Volume per atom and elastic constant C13 in a set of crystals of space group R3m

The 9 crystals of space group R3m in the table below are compared by their volume per atom and elastic constant C13, which were computed with MACE 0.3.16 at the MACE-MPA-0+D3(BJ) level.

\begin{tabular}{lrr}
\hline
crystal & volume per atom (Å³) & C13 (GPa) \\
\hline
MgZn3CdO5 & 12.9 & 82.3 \\
MgZn4S5 & 20.1 & 45.1 \\
MgZn3CdS5 & 21.1 & 45.4 \\
Al3Ga2As3P2 & 21.7 & 51.7 \\
MgZn3CdSe5 & 24.6 & 36.0 \\
NbAu3Te3Se & 27.4 & 22.1 \\
Zn2Cd2Te3Se & 30.3 & 29.1 \\
MgZn3CdTe5 & 30.8 & 30.9 \\
Li3NbTe3Se & 31.6 & 11.7 \\
\hline
\end{tabular}

Of all the crystals in the table, MgZn3CdO5 has the highest elastic constant C13 at 82.3 GPa, while Li3NbTe3Se has the lowest elastic constant C13 at 11.7 GPa. The elastic constant C13 and the volume per atom appear to be inversely linked, since a higher elastic constant C13 generally comes with a smaller volume per atom in this set. An example that breaks the trend is Al3Ga2As3P2, whose elastic constant C13 of 51.7 GPa is higher than the 45.1 GPa of MgZn4S5, but whose volume per atom of 21.7 Å³ is larger than the 20.1 Å³ of MgZn4S5. This is not the only exception, as the values for MgZn3CdTe5 and NbAu3Te3Se show too: at 30.9 GPa, the elastic constant C13 of MgZn3CdTe5 is higher than the 22.1 GPa of NbAu3Te3Se, but the volume per atom of MgZn3CdTe5, 30.8 Å³, is larger than the 27.4 Å³ of NbAu3Te3Se. A mean elastic constant C13 of 23.4 GPa is found for the 4 crystals that contain tellurium, against 52.1 GPa for all the others.